We look at 7 crystals of space group P31c in this table. The density, minimum optical phonon frequency and maximum zone-centre phonon frequency without LO shift were calculated with MACE-MPA-0, using MACE. The mean atomic mass is not a calculated result. It follows from the formula.

\begin{tabular}{lrrrr}
\hline
crystal & mean atomic mass (u) & density (g/cm³) & min. optical phonon at Γ (cm⁻¹) & max. phonon at Γ, no LO shift (cm⁻¹) \\
\hline
Ge3Sb4 & 100.70 & 5.3 & 20.26 & 195.96 \\
Ge3As4 & 73.94 & 4.9 & 27.63 & 255.85 \\
Sn3N4 & 58.88 & 5.7 & 63.61 & 698.35 \\
Ge3P4 & 48.83 & 3.7 & 45.66 & 358.82 \\
Ge3N4 & 39.13 & 5.1 & 114.03 & 796.98 \\
KAlSnO4 & 35.54 & 3.2 & -86.91 & 901.59 \\
KAlGeO4 & 28.96 & 3.0 & -56.41 & 965.76 \\
\hline
\end{tabular}

In most cases a higher density goes with a higher mean atomic mass. The tendency does not always hold. For Sn3N4 the density is 5.7 g/cm³, for Ge3Sb4 it is 5.3 g/cm³. The mean atomic mass of Sn3N4 is 58.88 u, which is lower than the 100.70 u of Ge3Sb4.

Look at the volume per atom: 31.535 Å³ for Ge3Sb4 and 17.276 Å³ for Sn3N4. The atoms of Ge3Sb4 are heavier, but they are spread over more room. Since density is mean atomic mass divided by volume per atom, Ge3Sb4 comes out less dense. Of all crystals here, Sn3N4 has the highest density: 5.7 g/cm³. KAlGeO4 has the lowest density: 3.0 g/cm³. In the phonon table, watch for negative numbers. Each one stands for an imaginary frequency. If any appear, the structure is not stable in this form.